Minimum direct gap and effective electron mass of crystals of space group P4/mmm that contain oxygen

The table below lists minimum direct gap and effective electron mass for 7 crystals of space group P4/mmm that contain oxygen. All values were calculated with rSCAN in VASP. The geometries used here come from earlier relaxations with PBE.

```
crystal	minimum direct gap (eV)	electron mass (mₑ)
LaLuAl2O6	4.2	0.5
SrCaZr2O6	4.2	0.5
LaYGa2O6	3.6	0.6
Ca2ZrPbO6	2.6	0.3
Sr2ZrPbO6	2.3	0.3
Ba3HfTi2O9	2.2	0.7
Mg2ZrTiO6	1.7	0.3
```

We find no clear connection between the effective electron mass and the minimum direct gap in this set.